Fermi velocity and density of states near the Fermi level computed for a set of crystals of space group P4/mmm

Below are calculated Fermi velocity and density of states near the Fermi level for 12 crystals of space group P4/mmm. The method throughout is LDA, and the code is GPAW. Keep in mind that the geometries were taken from an r2SCAN relaxation done beforehand. No calculation is needed for the mean atomic mass: it follows from the chemical formula.

| crystal | mean atomic mass (u) | mean Fermi velocity (×10⁵ m/s) | DOS within 0.2 eV of the Fermi level (states/eV per atom) |
|---|---|---|---|
| TaVRu2 | 108.5 | 3.429 | 1.0 |
| TiAlPt2 | 116.3 | 3.499 | 0.7 |
| TiAlAg2 | 72.6 | 3.839 | 1.0 |
| V3Re | 84.8 | 3.920 | 1.1 |
| BaMg2Pb | 98.3 | 4.956 | 0.7 |
| InAuPd2 | 131.2 | 6.066 | 0.2 |
| ZrMoC2 | 52.8 | 6.106 | 0.4 |
| SrMg2Pb | 85.9 | 6.286 | 0.5 |
| HfTiN2 | 63.6 | 7.484 | 0.4 |
| HgPtTeSe | 150.6 | 8.774 | 0.5 |
| GaSb | 95.7 | 9.730 | 0.5 |
| InAg2Au | 131.9 | 12.000 | 0.3 |

The density of states near the Fermi level and the Fermi velocity mostly move in opposite directions here, with a few crystals out of step. An exception to watch for is GaSb. Its density of states near the Fermi level of 0.5 states/eV per atom is above the 0.2 states/eV per atom of InAuPd2, and still its Fermi velocity (9.730 ×10⁵ m/s) is higher than that of InAuPd2 (6.066 ×10⁵ m/s). The highest Fermi velocity belongs to InAg2Au, with 12.000 ×10⁵ m/s, and the lowest Fermi velocity to TaVRu2, with 3.429 ×10⁵ m/s.